Volume per atom, density of states near the Fermi level, Fermi velocity and density for a set of crystals of three elements

The data set covers 10 crystals of three elements. For each of them the table gives the volume per atom, density of states near the Fermi level, Fermi velocity and density, calculated with vdW-DF-cx in SIESTA.

```
crystal     structure  volume per atom (Å³)  DOS within 0.2 eV of the Fermi level (states/eV per atom)  mean Fermi velocity (×10⁵ m/s)  density (g/cm³)
ZnCoO2          P-6m2                  11.1                                                        0.6                             1.4             5.85
ZnSnS2           P4mm                  21.8                                                        0.2                             4.5             4.72
MnNiSb   half-Heusler                  16.8                                                        0.2                             8.0             7.76
LiMgCd   half-Heusler                  21.7                                                        0.5                             9.2             3.66
Cu2NF           P-4m2                  11.6                                                        0.3                             3.6             5.73
TiNbGe           P3m1                  17.2                                                        0.8                             2.9             6.85
Li2AlRh         F-43m                  13.6                                                        0.3                             7.8             4.40
Cd2AgAu       Heusler                  18.4                                                        0.2                            14.9            11.98
ZnCuO2           P3m1                  11.7                                                        0.7                             2.1             5.71
TiNbB            P3m1                  14.1                                                        0.7                             2.7             5.95
```

In this table ZnSnS2 reaches the largest volume per atom, 21.8 Å³, while ZnCoO2 has the smallest volume per atom, 11.1 Å³. On the whole, a higher Fermi velocity goes with a larger volume per atom in this table. Against this tendency, the volume per atom of Li2AlRh (13.6 Å³) is smaller than that of TiNbGe (17.2 Å³), although Li2AlRh has a higher Fermi velocity (7.8 ×10⁵ m/s against 2.9 ×10⁵ m/s).